Values of shortest interatomic distance and band gap for 13 crystals that contain aluminium are given below. They were calculated with the unnamed plane-wave code at the PBE level.

| crystal | shortest distance (Å) | band gap (eV) |
|---|---|---|
| Al2O3 (corundum) | 1.874 | 5.86 |
| LaAlO3 (cubic perovskite) | 1.906 | 3.50 |
| AlN (rock salt) | 2.035 | 4.43 |
| AlP (zinc blende) | 2.385 | 1.63 |
| Al2Cu (I4/mcm) | 2.437 | 0.00 |
| AlAs (zinc blende) | 2.480 | 1.50 |
| AlFe (CsCl type) | 2.490 | 0.00 |
| AlNi (CsCl type) | 2.506 | 0.00 |
| Al2Pt (Fm-3m) | 2.575 | 0.00 |
| AlRu (CsCl type) | 2.601 | 0.00 |
| TiAl3 (I4/mmm) | 2.721 | 0.00 |
| TiAl (P4/mmm) | 2.824 | 0.00 |
| ScAl3 (Cu3Au type) | 2.904 | 0.00 |

ScAl3 and Al2O3 mark the two ends of the shortest interatomic distance range. The value is 2.904 Å for ScAl3 and 1.874 Å for Al2O3. In most cases, the crystal with the larger band gap has the smaller shortest interatomic distance. An exception: AlN has a larger band gap than LaAlO3 (4.43 eV against 3.50 eV), yet its shortest interatomic distance of 2.035 Å is larger than the 1.906 Å of LaAlO3.